Calculated bulk modulus, shear modulus and elastic constant C44 of crystals of four elements

For 19 crystals of four elements, the bulk modulus, shear modulus and elastic constant C44 were calculated with SevenNet-l3i5, using SevenNet. The values are collected below. The mean atomic mass is read off the formula, so it does not depend on the calculations.

```
crystal      structure  mean atomic mass (u)  bulk modulus (GPa)  shear modulus (GPa)  C44 (GPa)
NbMo3CN3          P3m1                  54.3               343.5                  117      89.88
Cs2TaNbO6       P4/mmm                  63.6               173.0                  108      97.85
Mg2Al3InO8        R-3m                  26.6               166.1                   82      70.38
BaSrHf2O6        Fm-3m                  67.8               160.8                   98      84.81
TiMn2SnO6           R3                  37.2               154.9                   48      38.08
Ba2HfMnO6       P4/mmm                  60.4               149.8                   95      90.59
Hf2V2SiGe         P4mm                  93.3               147.9                   42      62.45
Sc2RuBiO6           R3                  49.6               142.4                   44      49.96
ScCu2IN2         I-4m2                  54.5               126.7                   29      19.57
CaHfSO2         P4/mmm                  56.5               113.2                   63      34.71
TaGeSnC           P3m1                  96.1                94.5                   20      20.45
Sc2Co2N3Cl3      P-6m2                  35.6                90.2                   19       7.26
Mn2AgPdAs2       P-4m2                  79.0                88.7                   12       4.66
LaZnSbO         P4/nmm                  85.5                58.0                   17      12.36
MgPbSeS         P4/mmm                  85.6                57.9                   30      21.86
MgBeGe2As4         I-4                  59.8                57.2                   20      25.50
GeSb2Te2Se2       R-3m                 104.2                48.9                   12      12.32
InAuTeSe          P3m1                 129.6                44.0                    6       2.92
CsRbSnCl6        F-43m                  61.1                 9.4                    4       5.43
```

Crystals with a higher shear modulus mostly have a higher bulk modulus as well, though not in every case. One case against the tendency: CaHfSO2 has a shear modulus of 63 GPa and Hf2V2SiGe one of 42 GPa, but the bulk modulus of CaHfSO2 (113.2 GPa) is lower than that of Hf2V2SiGe (147.9 GPa). A further case is MgPbSeS compared with Sc2Co2N3Cl3. Although MgPbSeS has the higher shear modulus of the two, at 30 GPa against 19 GPa, it shows the lower bulk modulus, 57.9 GPa against 90.2 GPa.